Shear modulus and Poisson's ratio of crystals of space group Cm: calculated values

For 14 crystals of space group Cm, the shear modulus and Poisson's ratio were calculated with PET-MAD-S 1.6+D3(BJ) using UPET 0.3.1, and the values are given below.

```
crystal      shear modulus (GPa)  Poisson's ratio
Mg3CdSe2S2                 18.21             0.35
I3ClF12                     7.63             0.33
GaIn5Sb4P2                 24.00             0.30
AlGaIn2Sb4                 23.70             0.28
Al2Ga2InSb5                25.80             0.28
GeSnSb4Te8                 17.19             0.27
Al2Ga2InN5                105.39             0.27
Al2Ga2InAs5                37.20             0.26
Al2Ga2InP5                 44.72             0.26
PtSn3Se2S6                 24.48             0.25
WMoTeS3                    32.54             0.25
W3MoS6O2                   37.57             0.23
Al2B3As5                   73.43             0.20
Mo3Se2S4                   34.16             0.20
```

When one element is replaced by heavier members of its group, the Poisson's ratio varies without a consistent direction: Al2Ga2InN5 0.27, Al2Ga2InP5 0.26, Al2Ga2InAs5 0.26, Al2Ga2InSb5 0.28. Where the shear modulus is higher, the Poisson's ratio is mostly lower. One exception is given by Al2Ga2InN5, whose shear modulus (105.39 GPa) is higher than that of Mo3Se2S4 (34.16 GPa) while its Poisson's ratio (0.27) is higher than that of Mo3Se2S4 (0.20). A further exception is found for GaIn5Sb4P2 and GeSnSb4Te8: the shear modulus of GaIn5Sb4P2 is higher (24.00 GPa against 17.19 GPa), yet its Poisson's ratio is higher (0.30 against 0.27). The mean Poisson's ratio is 0.23 for the 3 crystals that contain molybdenum and 0.28 for all others.